This table holds maximum atomic spin moment and gap between filled and empty levels for 8 hydrogen interstitials, all calculated in the unnamed plane-wave code at the r2SCAN+rVV10 level. Before this step, each structure was relaxed with r2SCAN.

```
crystal,crystal structure,defect,max. spin moment of an atom (μB),gap between filled and empty levels (eV)
C,P6_3/mmc,"H interstitial, cell of 73 atoms",0.1,1.70
CaMo2PbO8,I-4,"H interstitial, cell of 25 atoms",0.4,0.86
CaI2,Pnnm,"H interstitial, cell of 25 atoms",0.5,1.77
CrPb2O5,C2/m,"H interstitial, cell of 33 atoms",0.7,0.70
Ba2MnMoO6,Fm-3m,"H interstitial, cell of 31 atoms",4.1,0.00
Rb2MnS2,Ibam,"H interstitial, cell of 31 atoms",4.2,1.46
MnS,R-3m,"H interstitial, cell of 29 atoms",4.3,1.40
MnCdSe2,Cm,"H interstitial, cell of 33 atoms",4.3,1.16
```

In this set, gap between filled and empty levels does not follow maximum atomic spin moment in any clear way. Gap between filled and empty levels is largest for the H interstitial in CaI2, at 1.77 eV, and smallest for the H interstitial in Ba2MnMoO6, at 0.00 eV. The 3 crystals that contain oxygen have a mean gap between filled and empty levels of 0.52 eV. The others average 1.50 eV.